### The band gaps of crystals that contain oxygen

Using VASP at the HSE06 level, we obtain the band gaps for 13 crystals that contain oxygen. The table below summarizes them. A relaxation with PBEsol precedes these calculations and fixes the crystal structures. We derive the mean atomic mass from the formula alone, not from the calculations.

| crystal | structure | mean atomic mass (u) | band gap (eV) |
|---|---|---|---|
| ScGaP2O8 | P-4 | 25.38 | 6.9 |
| La3Lu4YO12 | Pm | 69.88 | 6.4 |
| Sr3ZrHf2O9 | P4/mmm | 57.00 | 5.1 |
| BiAsO4 | I4_1/a | 57.98 | 4.2 |
| Ta3VO10 | Amm2 | 53.84 | 3.3 |
| TaVO5 | P4/nmm | 44.56 | 3.2 |
| Ti3GeO8 | Immm | 28.69 | 3.1 |
| TaNbFe2O8 | Imm2 | 42.79 | 3.0 |
| Mg2Ni3O8 | P6_3mc | 27.13 | 2.0 |
| WMoTeO9 | P2/m | 45.95 | 1.2 |
| BaSrNb2O6 | P4/mmm | 50.68 | 0.0 |
| Ag2O | antifluorite | 77.25 | 0.0 |
| PrO | rock salt | 78.45 | 0.0 |

Across the table, the band gap and the mean atomic mass vary without a recognizable pattern.

Not every crystal in this set is known to be makeable, since calculations of this kind do not decide the question. Some exist only on paper.